### Gold-doped crystals: gap between filled and empty levels and maximum atomic spin moment

We run GPAW with PBE on 15 gold-doped crystals and report their calculated gap between filled and empty levels and maximum atomic spin moment in the table.

| crystal | crystal structure | defect | gap between filled and empty levels (eV) | max. spin moment of an atom (μB) |
|---|---|---|---|---|
| MgF2 | rutile | Au-doped, +1.5% biaxial strain in the (001) plane, cell of 24 atoms | 0.50 | 0.650 |
| MgZnO2 | P-4m2 | Au-doped, +2% biaxial strain in the (001) plane, cell of 32 atoms | 0.17 | 0.324 |
| Mg2SnS4 | Pnma | Au-doped, cell of 28 atoms | 0.11 | 0.293 |
| BeBr2 | P3_121 | Au-doped, cell of 27 atoms | 0.16 | 0.296 |
| PbF2 | Pnma | Au-doped, cell of 24 atoms | 0.73 | 0.602 |
| CaCdF4 | R-3m | Au-doped, cell of 24 atoms | 0.83 | 0.631 |
| MnNiCl4 | Cmmm | Au-doped, cell of 24 atoms | 0.00 | 4.155 |
| MgZn2CdO4 | Pm | Au-doped, cell of 32 atoms | 0.13 | 0.322 |
| ZnO | zinc blende | Au-doped, cell of 32 atoms | 0.00 | 0.286 |
| In2CdO4 | spinel | Au-doped, cell of 28 atoms | 0.00 | 0.446 |
| KNiF3 | cubic perovskite | Au-doped, cell of 30 atoms | 0.05 | 1.597 |
| Cr2CdS4 | spinel | Au-doped, cell of 28 atoms | 0.00 | 2.717 |
| MgZn3O4 | P3m1 | Au-doped, cell of 32 atoms | 0.00 | 0.358 |
| MgO | Pm-3n | Au-doped, cell of 24 atoms | 0.36 | 0.315 |
| ZnCO3 | R-3c | Au-doped, cell of 30 atoms | 0.44 | 0.526 |

Across the table, the maximum atomic spin moment gives no clear guide to the gap between filled and empty levels.